Calculated minimum optical phonon frequency, mean nearest-neighbour distance and maximum zone-centre phonon frequency without LO shift of crystals of two elements

Below are 10 crystals of two elements with their minimum optical phonon frequency, mean nearest-neighbour distance and maximum zone-centre phonon frequency without LO shift. Each value was computed in GPAW at the PBE level.

| crystal | structure | min. optical phonon at Γ (cm⁻¹) | mean nearest-neighbour distance (Å) | max. phonon at Γ, no LO shift (cm⁻¹) |
|---|---|---|---|---|
| RuO2 | rutile | 182.12 | 1.9533 | 671 |
| MgF2 | Pnma | -100.24 | 1.9696 | 500 |
| Ge3N4 | P6_3/m | 104.20 | 1.8601 | 905 |
| Si7Ge | P-4m2 | 101.79 | 2.3797 | 493 |
| MoSi2 | P6_422 | 190.70 | 2.5708 | 406 |
| Si3N4 | P6_3/m | 174.44 | 1.7505 | 1028 |
| Tl2O3 | R-3c | 68.41 | 2.2382 | 486 |
| CuO | P4_2/mmc | 169.82 | 1.9656 | 522 |
| CdAu3 | Cu3Au type | 64.62 | 2.9772 | 132 |
| WP | WC type | 391.25 | 2.4692 | 394 |

The mean nearest-neighbour distance spans from 1.7505 Å for Si3N4 to 2.9772 Å for CdAu3. In most cases, where the mean nearest-neighbour distance is larger, the maximum zone-centre phonon frequency without LO shift is lower. Compare Si7Ge and Tl2O3. Si7Ge has the larger mean nearest-neighbour distance, 2.3797 Å against 2.2382 Å. Its maximum zone-centre phonon frequency without LO shift, 493 cm⁻¹, is still higher than the 486 cm⁻¹ of Tl2O3.

The minus sign on a frequency marks it as imaginary. One imaginary frequency is enough to show that the structure is unstable in this form.